For 6 crystals that contain yttrium, the birefringence, minimum optical phonon frequency, maximum zone-centre phonon frequency without LO shift and density were calculated with PBEsol, using VASP, and are collected in the table.

| crystal | structure | birefringence, extraordinary less ordinary index | min. optical phonon at Γ (cm⁻¹) | max. phonon at Γ, no LO shift (cm⁻¹) | density (g/cm³) |
|---|---|---|---|---|---|
| LaYH6O6 | P-6 | 0.0716 | -195.9 | 3660.0 | 4.3 |
| YNbO4 | P-4m2 | -0.3916 | -191.6 | 647.7 | 6.0 |
| YF3 | ReO3 type | 0.0000 | 93.1 | 426.3 | 3.0 |
| YAuO2 | R-3m | -0.1407 | 95.2 | 658.8 | 8.2 |
| YAlO3 | P6_3/mmc | -0.0461 | 111.9 | 848.7 | 4.7 |
| Y3AlN4 | P-43m | 0.0000 | 147.0 | 587.8 | 4.6 |

YAuO2 shows the highest density of the table and YF3 the lowest. Where the density is higher, the birefringence is usually lower. One exception is given by LaYH6O6 and YF3, with values of density of 4.3 g/cm³ and 3.0 g/cm³ and values of birefringence of 0.0716 and 0.0000. Here the crystal with the higher density, LaYH6O6, has the higher birefringence. As is customary, imaginary phonon frequencies are reported here with a negative sign. A structure for which they appear is not stable in the form considered.